Crystals of space group Cc: transverse speed of sound, Poisson's ratio and formation energy

For 6 crystals of space group Cc, we calculated the transverse speed of sound, Poisson's ratio and formation energy with PBE, running VASP. Here is what came out.

| crystal | transverse speed of sound (km/s) | Poisson's ratio | formation energy (eV/atom) |
|---|---|---|---|
| LiPSe2 | 1.91 | 0.217 | -0.52 |
| HfGeN2O | 2.41 | 0.339 | -1.28 |
| GaCuSeS | 2.56 | 0.294 | -0.52 |
| ZnSnAsP | 2.66 | 0.256 | -0.19 |
| ZrSiN2O | 3.72 | 0.331 | -1.81 |
| TiSiN2O | 4.06 | 0.321 | -1.71 |

None of the other crystals reaches the formation energy of ZnSnAsP, which is -0.19 eV/atom, and none goes below that of ZrSiN2O, which is -1.81 eV/atom. On the whole, the Poisson's ratio goes down as the formation energy goes up, although some crystals may not fit the trend. Compare HfGeN2O with ZrSiN2O. The formation energy is higher for HfGeN2O (-1.28 eV/atom against -1.81 eV/atom), but the Poisson's ratio of HfGeN2O is higher (0.339 against 0.331). The 3 crystals that contain oxygen have a mean formation energy of -1.60 eV/atom, compared with -0.41 eV/atom for the rest.